**Table of band gaps for crystals of space group P3m1**

Listed are 8 crystals of space group P3m1 with their band gaps, as calculated in VASP 6.6.1 with PBE+rVV10L. The structures used here came from an earlier relaxation with PBE. Unlike the other columns, the mean atomic mass followed directly from the formula.

```
crystal     band gap (eV)  mean atomic mass (u)
Ti2TaNbCo8          0.000                    70
Mg6SeS5             2.620                    32
Hg6SeS5             0.000                   120
TiMnBiAs            0.000                    97
Cd6SeS5             0.641                    76
SiGe                0.565                    50
YAlInN3             1.575                    45
Zn6SeS5             1.426                    53
```

Down the group (Zn6SeS5 1.426 eV, Cd6SeS5 0.641 eV, Hg6SeS5 0.000 eV), the band gap went down step by step. In most pairs of crystals, the one with the larger band gap had the lower mean atomic mass. Against this tendency, Cd6SeS5 had a larger band gap than Ti2TaNbCo8 (0.641 eV and 0.000 eV) but a higher mean atomic mass (76 u and 70 u).